I ran PBE calculations in CP2K 2026.2 for 9 crystals of space group R-3m and collected their minimum optical phonon frequency, elastic constant C12, elastic constant C13 and Poisson's ratio in the table below.

```
crystal,min. optical phonon at Γ (cm⁻¹),C12 (GPa),C13 (GPa),Poisson's ratio
Sn2SeS,-43.0,25.5,37,0.25
Pb7Se3S4,22.7,26.2,37,0.25
KAsS2,26.5,18.5,26,0.23
Li6BiSb,55.6,12.2,0,0.18
AlAuO2,116.3,90.2,88,0.31
NaScF4,119.6,60.7,33,0.29
Al2AsP,130.9,57.2,60,0.26
TiTaGe2,134.4,76.1,113,0.32
SiC,203.0,69.6,41,0.16
```

Of all entries, AlAuO2 comes out with the highest elastic constant C12 (90.2 GPa). The lowest elastic constant C12 is that of Li6BiSb, at 12.2 GPa. Sorting by elastic constant C13 roughly sorts by elastic constant C12 too, since higher elastic constants C13 tend to come with higher elastic constants C12. One pair that does not fit is Sn2SeS (elastic constant C13 37 GPa, elastic constant C12 25.5 GPa) and NaScF4 (elastic constant C13 33 GPa, elastic constant C12 60.7 GPa). The elastic constant C13 of Sn2SeS is higher, and still its elastic constant C12 is lower. For the phonons I wrote imaginary frequencies as negative values. If a structure has even one of these, it is not stable in the form given.